We ran PBEsol calculations in GPAW for 18 crystals that contain germanium. The table shows the resulting effective hole mass, band gap and effective electron mass. Before these calculations, the structures were relaxed with a different method, PBE. Note the difference: the mean atomic mass is not computed. It is fixed by the formula.

```
crystal        structure  hole mass (mₑ)  mean atomic mass (u)  band gap (eV)  electron mass (mₑ)
HfGeSn2O8           Immm             1.6                    51          1.170                0.24
Ge3SnO8             Cmmm             1.4                    39          0.548                0.16
ZrSi3Ge2N8            Pm             1.2                    31          2.247                0.47
GeSiC2            P6_3mc             0.5                    31          1.765                0.38
Si7Ge              I-42m             0.2                    34          0.402                0.32
HfSiGe2N4O2           P1             3.6                    44          2.754                0.44
Si3GeO8               C2             2.3                    24          4.643                0.62
CsGeI3            P4/mbm             0.1                   117          0.587                0.11
Mg4SiGeO8           P3m1             3.4                    23          3.750                0.40
SiGe3S8               C2             0.9                    42          1.458                0.63
Hf4SiGeSn2O16       Pmmm             1.7                    55          1.832                0.34
GeSiC2             P-4m2             0.4                    31          1.420                0.30
SiGeO4              Pmmm             1.3                    27          2.557                0.33
MgZnSiGeO6            R3             2.6                    29          3.294                0.30
SiGeSn2O8           Cmmm             1.4                    39          1.041                0.20
GePSe3            P2_1/c             1.0                    68          1.327                0.71
Mg2SiGeO6             R3             2.1                    25          4.240                0.38
Mg2GeO4            P-3m1             4.2                    26          3.281                0.36
```

The effective hole mass spans from 0.1 mₑ for CsGeI3 to 4.2 mₑ for Mg2GeO4. Compare the effective hole mass and band gap columns. Mostly, where the effective hole mass is larger, the band gap is larger too.

Not all crystals follow it. Ge3SnO8 has a larger effective hole mass than GeSiC2 (P6_3mc), 1.4 mₑ versus 0.5 mₑ. Its band gap, however, is smaller: 0.548 eV versus 1.765 eV. Split the table into two groups. The 4 crystals that contain magnesium have a mean effective hole mass of 3.1 mₑ. The rest have a mean of 1.3 mₑ.

Measured band gaps are usually larger than those from PBEsol.